### Calculated lattice parameter c, mean nearest-neighbour distance and formation energy for crystals of space group Imma that contain aluminium

Calculated lattice parameter c, mean nearest-neighbour distance and formation energy of 11 crystals of space group Imma that contain aluminium (PBEsol, GPAW 26.7.0).

| crystal | c (Å) | mean nearest-neighbour distance (Å) | formation energy (eV/atom) |
|---|---|---|---|
| AlCuAg | 7.08 | 2.5976 | 0.0607 |
| MgAl | 5.97 | 2.9868 | 0.0149 |
| AlCuRu | 6.63 | 2.4657 | −0.0933 |
| AlGaTe3 | 6.54 | 2.6660 | −0.1547 |
| AlGaSe3 | 6.09 | 2.4452 | −0.5021 |
| AlGaS3 | 5.79 | 2.3085 | −0.7241 |
| YAlIr | 7.22 | 2.7607 | −0.8435 |
| YAlSe3 | 6.78 | 2.5889 | −1.2103 |
| Na2AlNiF7 | 7.36 | 1.9415 | −2.7552 |
| ScAlO3 | 5.01 | 1.9186 | −3.2645 |
| YAlO3 | 5.24 | 1.9579 | −3.3927 |

A higher formation energy tends to go with a larger mean nearest-neighbour distance, with some exceptions. The trend does not hold for AlCuRu and YAlIr. AlCuRu has the higher formation energy, −0.0933 eV/atom against −0.8435 eV/atom, but its mean nearest-neighbour distance is smaller, 2.4657 Å against 2.7607 Å. Along AlGaS3 −0.7241 eV/atom, AlGaSe3 −0.5021 eV/atom, AlGaTe3 −0.1547 eV/atom, where one element descends its group, the formation energy rises steadily. The formation energy ranges from −3.3927 eV/atom for YAlO3 to 0.0607 eV/atom for AlCuAg.